The table lists 8 films with (11-20) faces with their ionisation energy and band gap. Every value comes from my PBE calculations in CP2K 2026.2.

| crystal | crystal structure | film | ionisation energy (eV) | band gap (eV) |
|---|---|---|---|---|
| Cd5SeS4(11-20) | R3m | 8.5 Å | 5.9 | 1.631 |
| Si2Sn(11-20) | P-3m1 | 4.1 Å, H-capped | 5.0 | 2.051 |
| TlBiS2(11-20) | R-3m | 4.2 Å | 5.0 | 1.950 |
| SiGe2Sn(11-20) | P3m1 | 6.2 Å, H-capped | 4.7 | 1.800 |
| Si3Sn(11-20) | P3m1 | 10.1 Å, H-capped | 4.6 | 1.175 |
| KIn2AgSe2(11-20) | P-3m1 | 4.1 Å | 4.3 | 0.911 |
| BaCd2TeC(11-20) | P3m1 | 6.6 Å | 4.1 | 0.753 |
| HfSiC2(11-20) | R3m | 6.6 Å | 3.6 | 0.775 |

- There is a loose tendency for crystals with a larger band gap to have a higher ionisation energy too.
- I'd point out Si2Sn(11-20) and Cd5SeS4(11-20) as a counterexample. Si2Sn(11-20) has a band gap of 2.051 eV and Cd5SeS4(11-20) one of 1.631 eV, while their ionisation energies are 5.0 eV and 5.9 eV, so the ionisation energy of Si2Sn(11-20) is lower.
- Cd5SeS4(11-20) comes out on top in ionisation energy at 5.9 eV, while HfSiC2(11-20) sits at the bottom with 3.6 eV.